The numbers below are calculated, not measured. They give mean nearest-neighbour distance and surface energy for 18 films with (11-20) faces, from PET-OMat-S runs in UPET.

<table>
<tr><th>crystal</th><th>crystal structure</th><th>film</th><th>mean nearest-neighbour distance (Å)</th><th>surface energy (J/m²)</th></tr>
<tr><td>AlCu(11-20)</td><td>R-3m</td><td>6.9 Å</td><td>2.55</td><td>1.230</td></tr>
<tr><td>AlB2P3(11-20)</td><td>P3m1</td><td>8.5 Å</td><td>2.01</td><td>0.884</td></tr>
<tr><td>CoNi(11-20)</td><td>WC type</td><td>7.3 Å</td><td>2.39</td><td>2.516</td></tr>
<tr><td>NiPt(11-20)</td><td>R-3m</td><td>6.7 Å</td><td>2.60</td><td>2.256</td></tr>
<tr><td>Cd2SeS(11-20)</td><td>P3m1</td><td>6.4 Å</td><td>2.55</td><td>0.283</td></tr>
<tr><td>AlCo2(11-20)</td><td>P-3m1</td><td>4.0 Å</td><td>2.44</td><td>1.977</td></tr>
<tr><td>Co2Rh(11-20)</td><td>CdI2 type</td><td>3.9 Å</td><td>2.40</td><td>2.322</td></tr>
<tr><td>SrZrBi2(11-20)</td><td>R-3m</td><td>6.5 Å</td><td>3.06</td><td>0.605</td></tr>
<tr><td>SiGe2Pb(11-20)</td><td>P3m1</td><td>10.6 Å</td><td>2.52</td><td>0.549</td></tr>
<tr><td>MgPbSeC(11-20)</td><td>R3m</td><td>3.9 Å</td><td>2.25</td><td>0.368</td></tr>
<tr><td>MgZnSeS(11-20)</td><td>P3m1</td><td>10.1 Å</td><td>2.38</td><td>0.399</td></tr>
<tr><td>Li(11-20)</td><td>R-3m</td><td>4.6 Å</td><td>2.95</td><td>0.475</td></tr>
<tr><td>NbN(11-20)</td><td>NiAs type</td><td>8.9 Å</td><td>2.14</td><td>2.256</td></tr>
<tr><td>Al3As2P(11-20)</td><td>P3m1</td><td>4.0 Å</td><td>2.37</td><td>0.603</td></tr>
<tr><td>CdZnS2(11-20)</td><td>R3m</td><td>8.0 Å</td><td>2.36</td><td>0.316</td></tr>
<tr><td>HfAl(11-20)</td><td>WC type</td><td>9.2 Å</td><td>2.82</td><td>1.355</td></tr>
<tr><td>CoRu3Mo3(11-20)</td><td>R3m</td><td>5.4 Å</td><td>2.53</td><td>2.388</td></tr>
<tr><td>BN(11-20)</td><td>wurtzite</td><td>5.1 Å</td><td>1.46</td><td>2.181</td></tr>
</table>

Mean nearest-neighbour distance and surface energy don't seem related here. Neither one tells you much about the other.